## Crystals of space group Pmm2: densities of states near the Fermi level

The table covers 10 crystals of space group Pmm2. Its columns give the densities of states near the Fermi level, as calculated with PBEsol in GPAW. The mean atomic mass comes from the formula alone, not from the calculations.

```json
[
  {"crystal": "AlGe2Sn", "mean atomic mass (u)": 72.74, "DOS within 0.2 eV of the Fermi level (states/eV per atom)": 0.398},
  {"crystal": "TiV2WSi4", "mean atomic mass (u)": 55.74, "DOS within 0.2 eV of the Fermi level (states/eV per atom)": 0.489},
  {"crystal": "HfTa3Si4", "mean atomic mass (u)": 104.21, "DOS within 0.2 eV of the Fermi level (states/eV per atom)": 0.415},
  {"crystal": "HfNb3N4", "mean atomic mass (u)": 64.15, "DOS within 0.2 eV of the Fermi level (states/eV per atom)": 0.355},
  {"crystal": "Zn3Ga2Pt3", "mean atomic mass (u)": 115.10, "DOS within 0.2 eV of the Fermi level (states/eV per atom)": 0.327},
  {"crystal": "TaNb2WC4", "mean atomic mass (u)": 74.83, "DOS within 0.2 eV of the Fermi level (states/eV per atom)": 0.634},
  {"crystal": "YGaSbP", "mean atomic mass (u)": 77.84, "DOS within 0.2 eV of the Fermi level (states/eV per atom)": 0.358},
  {"crystal": "Na2Mg2SiSe", "mean atomic mass (u)": 33.61, "DOS within 0.2 eV of the Fermi level (states/eV per atom)": 0.229},
  {"crystal": "TiAlCoCu", "mean atomic mass (u)": 49.33, "DOS within 0.2 eV of the Fermi level (states/eV per atom)": 0.755},
  {"crystal": "TaV3N4", "mean atomic mass (u)": 48.73, "DOS within 0.2 eV of the Fermi level (states/eV per atom)": 0.126}
]
```

Of the crystals in the table, TiAlCoCu has the highest density of states near the Fermi level, at 0.755 states/eV per atom. TaV3N4 has the lowest, at 0.126 states/eV per atom. The mean atomic mass does not follow the density of states near the Fermi level in any clear way here.